For 16 crystals that contain germanium, the band gap and effective electron mass were computed with mBJ, using VASP 6.6.1. The results are given in the table. Before these calculations, the structures were relaxed with a different method, PBE. The mean atomic mass in the table is not a result of the calculations. It follows directly from the formula.

<table>
<tr><th>crystal</th><th>structure</th><th>band gap (eV)</th><th>electron mass (mₑ)</th><th>mean atomic mass (u)</th></tr>
<tr><td>SiGeO4</td><td>P2_1</td><td>6.66</td><td>0.770</td><td>27.5</td></tr>
<tr><td>Sc2SiGeO7</td><td>Cm</td><td>5.71</td><td>3.106</td><td>27.5</td></tr>
<tr><td>Mg2HfGeO6</td><td>R3</td><td>5.68</td><td>0.600</td><td>39.6</td></tr>
<tr><td>Hf4SiGeSn2O16</td><td>P-4m2</td><td>4.82</td><td>0.600</td><td>54.5</td></tr>
<tr><td>Si2GeSn3O12</td><td>P1</td><td>4.46</td><td>0.677</td><td>37.6</td></tr>
<tr><td>In2SiGeO7</td><td>Cm</td><td>4.39</td><td>0.394</td><td>40.2</td></tr>
<tr><td>Si3Ge3N8</td><td>P-6</td><td>4.15</td><td>0.384</td><td>29.6</td></tr>
<tr><td>Hf2Si3GeN8</td><td>Pm</td><td>3.18</td><td>0.833</td><td>44.7</td></tr>
<tr><td>HfSi3GeSnN8</td><td>Pm</td><td>3.00</td><td>0.438</td><td>40.4</td></tr>
<tr><td>Si4GeC5</td><td>R3m</td><td>2.78</td><td>0.403</td><td>24.5</td></tr>
<tr><td>HfSi2GeO8</td><td>I-4m2</td><td>2.77</td><td>0.461</td><td>36.3</td></tr>
<tr><td>SiGeSn2O8</td><td>Pm</td><td>2.75</td><td>0.293</td><td>38.8</td></tr>
<tr><td>ZrGeSn2O8</td><td>Pmm2</td><td>2.28</td><td>0.346</td><td>44.1</td></tr>
<tr><td>Zn2Cd2GeSnO8</td><td>Pmm2</td><td>2.23</td><td>0.309</td><td>48.2</td></tr>
<tr><td>SiGe3Sn4N8</td><td>P1</td><td>1.73</td><td>0.516</td><td>52.1</td></tr>
<tr><td>GePb2O6</td><td>C2</td><td>1.23</td><td>0.324</td><td>64.8</td></tr>
</table>

- The effective electron mass and the band gap tend to go together in this table: a larger effective electron mass usually comes with a larger band gap.
- SiGe3Sn4N8 and Si3Ge3N8 go against this trend. SiGe3Sn4N8 has the larger effective electron mass of the two (0.516 mₑ against 0.384 mₑ), yet its band gap (1.73 eV) is smaller than that of Si3Ge3N8 (4.15 eV).
- Hf2Si3GeN8 and Mg2HfGeO6 do not follow the tendency either. Although the effective electron mass of Hf2Si3GeN8 is larger (0.833 mₑ versus 0.600 mₑ), Hf2Si3GeN8 has a band gap that is smaller than that of Mg2HfGeO6, 3.18 eV versus 5.68 eV.
- The effective electron mass is largest for Sc2SiGeO7 (3.106 mₑ) and smallest for SiGeSn2O8 (0.293 mₑ).